Density of states near the Fermi level and surface energy of films that contain aluminium

Calculated density of states near the Fermi level and surface energy for 13 films that contain aluminium (PBEsol, VASP).

```
crystal          crystal structure    film  DOS within 0.2 eV of the Fermi level (states/eV per atom)  surface energy (J/m²)
TiAl2Cu(100)                Pmn2_1   8.2 Å                                                        0.7                    1.8
MnAlNi2(110)               Heusler   4.0 Å                                                        0.7                    2.0
Ti4Al2CN(10-10)              P-3m1   7.8 Å                                                        0.7                    2.8
Al2CoIr(110)                P4/mmm   4.1 Å                                                        1.1                    2.4
Al3Cu4(11-20)                 R-3m   5.4 Å                                                        0.4                    1.4
AlB2PN2(100)                  Imm2   7.7 Å                                                        0.1                    1.6
Al3InAs4(100)               I4/mmm   8.1 Å                                                        0.5                    0.5
Al2CuIr(110)                  Cmme   8.6 Å                                                        0.4                    1.8
AlGaCo2(110)                P4/mmm   4.0 Å                                                        1.5                    2.2
AlNi(10-10)                   R-3m   3.9 Å                                                        0.7                    1.8
Al2RhOs(110)               Heusler   4.2 Å                                                        1.2                    2.7
AlCo(10-10)                   R-3m   4.6 Å                                                        0.8                    1.8
Al2Cu(001)                    P2/m  19.6 Å                                                        0.3                    1.1
```

Range of density of states near the Fermi level: from 0.1 states/eV per atom for AlB2PN2(100) up to 1.5 states/eV per atom for AlGaCo2(110). On the whole, crystals with a higher surface energy also have a higher density of states near the Fermi level, though not without exception. Against the trend, Ti4Al2CN(10-10) has a density of states near the Fermi level of 0.7 states/eV per atom, lower than the 1.5 states/eV per atom of AlGaCo2(110), even though its surface energy of 2.8 J/m² is higher than the 2.2 J/m² of AlGaCo2(110). Taking only the 3 crystals that contain cobalt gives a mean density of states near the Fermi level of 1.1 states/eV per atom. All other entries give 0.6 states/eV per atom.